**Densities of states near the Fermi level for a set of crystals of three elements**

We calculated the densities of states near the Fermi level of 6 crystals of three elements. The method was LDA, and the program was Quantum ESPRESSO 7.5. Before these calculations, all structures had been relaxed with r2SCAN. Unlike the other columns, the mean atomic mass follows directly from the formula.

| crystal | DOS within 0.2 eV of the Fermi level (states/eV per atom) | mean atomic mass (u) |
|---|---|---|
| Ta3NbRu4 (I4/mmm) | 0.833 | 130.0 |
| Zr2Hf2O (P4/mmm) | 0.729 | 111.1 |
| Hf3Nb2N5 (R-3m) | 0.349 | 79.1 |
| SrCuO2 (Cmcm) | 0.171 | 45.8 |
| CaCuP (P6_3/mmc) | 0.163 | 44.9 |
| Si8GeC (R3m) | 0.079 | 30.9 |

Of all crystals here, Ta3NbRu4 has the highest density of states near the Fermi level. Its value is 0.833 states/eV per atom. The lowest density of states near the Fermi level belongs to Si8GeC, with 0.079 states/eV per atom. Sorted by mean atomic mass, the crystals stand in exactly the same order as sorted by density of states near the Fermi level. There is no exception.